Computed density and lattice parameter a for a set of crystals of space group P4/nmm that contain oxygen

Calculations with rev-vdW-DF2 in VASP yielded the density and lattice parameter a of 9 crystals of space group P4/nmm that contain oxygen, which are listed below. Only the mean atomic mass is taken directly from the formula rather than from the calculations.

```
crystal    density (g/cm³)  mean atomic mass (u)  a (Å)
CuGeO2                5.20                 42.04   3.74
Sr2FeClO3             4.78                 44.93   3.90
CdGeO2                6.07                 54.26   3.95
CuSn2O3               5.74                 58.16   3.84
MgPbO2                5.99                 65.88   4.00
Sn2PbO3               7.23                 82.10   3.90
ZnPb2O3               7.72                 87.96   4.02
BiBrO                 7.97                101.63   3.94
Bi2Se2O               8.09                118.38   4.06
```

Among the crystals considered, Bi2Se2O has the largest lattice parameter a (4.06 Å) and CuGeO2 the smallest (3.74 Å). Crystals with a larger lattice parameter a tend to have a higher density as well. Not all crystals follow this pattern. The lattice parameter a is larger for MgPbO2 (4.00 Å) than for Sn2PbO3 (3.90 Å), whereas the density of MgPbO2 (5.99 g/cm³) is lower than that of Sn2PbO3 (7.23 g/cm³). A similar lattice parameter a does not imply a similar density, as CdGeO2 (3.95 Å, 6.07 g/cm³) and BiBrO (3.94 Å, 7.97 g/cm³) show.